Table: reflectance at 589 nm, extinction coefficient at 193 nm and volume per atom of crystals that contain germanium

Values of reflectance at 589 nm, extinction coefficient at 193 nm and volume per atom were calculated for 12 crystals that contain germanium using HSE06 in VASP 6.6.1 and are tabulated here. The calculations say nothing about whether all of these crystals can be made, and some of them exist only on paper.

```
crystal            structure  reflectance at 589 nm (%)  extinction coefficient at 193 nm  volume per atom (Å³)
MgGeP2                 I-42d                      25.60                              2.40                21.945
TiGeO4                   I-4                       4.75                              0.12                21.485
Mg3BeGe4P8                C2                      26.64                              2.56                20.822
MgBeGe2P4                I-4                      27.15                              2.66                19.589
ZnCu2GeS4              I-42m                      20.96                              1.32                18.805
SiGe6O8                F-43m                      11.64                              1.17                16.164
HfGeO3      cubic perovskite                      19.43                              1.86                13.363
ZrGe2SnO6             P4/mmm                      18.68                              1.91                13.297
GeSnO3      cubic perovskite                      17.33                              2.03                12.833
Sc2Ge2O7                C2/m                       7.88                              0.01                12.493
Zn2GeO4                I-42d                       7.54                              0.24                12.242
Ca2GeO4               I4/mmm                       8.63                              0.13                11.672
```

Of the crystals in the table, MgBeGe2P4 has the highest extinction coefficient at 193 nm, at 2.66, and Sc2Ge2O7 has the lowest extinction coefficient at 193 nm, at 0.01. In general, a higher reflectance at 589 nm goes with a higher extinction coefficient at 193 nm in this table. The tendency does not hold for ZnCu2GeS4 and GeSnO3. Although ZnCu2GeS4 has a higher reflectance at 589 nm (20.96 % against 17.33 %), its extinction coefficient at 193 nm is lower (1.32 against 2.03). The 3 crystals that contain phosphorus have a mean extinction coefficient at 193 nm of 2.54, against 0.98 for the others.